We calculated the maximum atomic spin moment and density of states near the Fermi level of 10 crystals that contain iron with optB88-vdW, running the calculations in VASP. The table gathers the results. Before these calculations, the crystal structures had been relaxed with a different method, PBEsol. Note the difference in origin: the mean atomic mass follows from the formula, not from the calculations.

| crystal | structure | mean atomic mass (u) | max. spin moment of an atom (μB) | DOS within 0.2 eV of the Fermi level (states/eV per atom) |
|---|---|---|---|---|
| CrFeAs2 | P-3m1 | 64 | 2.344 | 0.589 |
| Fe2Si | P6_3/mmc | 47 | 2.037 | 1.017 |
| FeNi3B4 | Pm | 34 | 0.554 | 0.419 |
| Fe6AuPt | P4/mmm | 91 | 2.580 | 1.046 |
| MnFe2Ni2Pt3 | Pmmm | 109 | 3.208 | 0.905 |
| Fe2Ni2PdPt3 | Pmmm | 115 | 3.048 | 0.938 |
| ZrFe2 | cubic Laves | 68 | 1.641 | 1.028 |
| FeIr7 | Fm-3m | 175 | 2.558 | 1.121 |
| MnFe2Pd5Pt2 | P4mm | 109 | 3.699 | 1.040 |
| Fe4Te3S | Pmm2 | 80 | 1.980 | 0.734 |

Of all the crystals listed, MnFe2Pd5Pt2 has the largest maximum atomic spin moment and FeNi3B4 the smallest maximum atomic spin moment, with 3.699 μB and 0.554 μB. In this table, mean atomic mass and maximum atomic spin moment tend to move in the same direction, with a higher mean atomic mass in most cases pairing with a larger maximum atomic spin moment. The trend breaks for FeIr7 and MnFe2Ni2Pt3: FeIr7 has a higher mean atomic mass (175 u, against 109 u for MnFe2Ni2Pt3), but the maximum atomic spin moment of FeIr7 is smaller, at 2.558 μB against 3.208 μB. Group the crystals by whether they contain platinum. The 4 that do have a mean maximum atomic spin moment of 3.134 μB, the others one of 1.852 μB.